### Calculated elastic constant C13, minimum optical phonon frequency and electronic permittivity for crystals that contain lutetium

We calculate the elastic constant C13, minimum optical phonon frequency and electronic permittivity of 9 crystals that contain lutetium with PBEsol, using VASP, and collect the results below.

| crystal | structure | C13 (GPa) | min. optical phonon at Γ (cm⁻¹) | electronic relative permittivity |
|---|---|---|---|---|
| LuAlP2 | P3m1 | 56 | 53.5 | 8.37 |
| LuYV2O8 | I-4 | 106 | 127.4 | 5.23 |
| LuVO4 | I4_1/amd | 93 | 89.9 | 4.50 |
| LuNbSi2O8 | I-4m2 | 140 | 120.8 | 4.46 |
| La2LuScO6 | P-6m2 | 99 | 69.0 | 4.35 |
| LaLuO3 | P6_3/mmc | 90 | 57.8 | 4.28 |
| LuScAl2O6 | P-3m1 | 152 | 102.4 | 4.02 |
| Lu2AsPO8 | I-4m2 | 104 | 100.1 | 3.48 |
| KLuF4 | R-3m | 33 | 83.7 | 2.22 |

- At 152 GPa, the elastic constant C13 of LuScAl2O6 is the highest in the set. KLuF4 has the lowest, 33 GPa.
- A higher minimum optical phonon frequency usually goes with a higher elastic constant C13 in this set.
- One exception is LuYV2O8 compared with LuScAl2O6. Its minimum optical phonon frequency is higher (127.4 cm⁻¹ against 102.4 cm⁻¹), while its elastic constant C13 is lower (106 GPa against 152 GPa).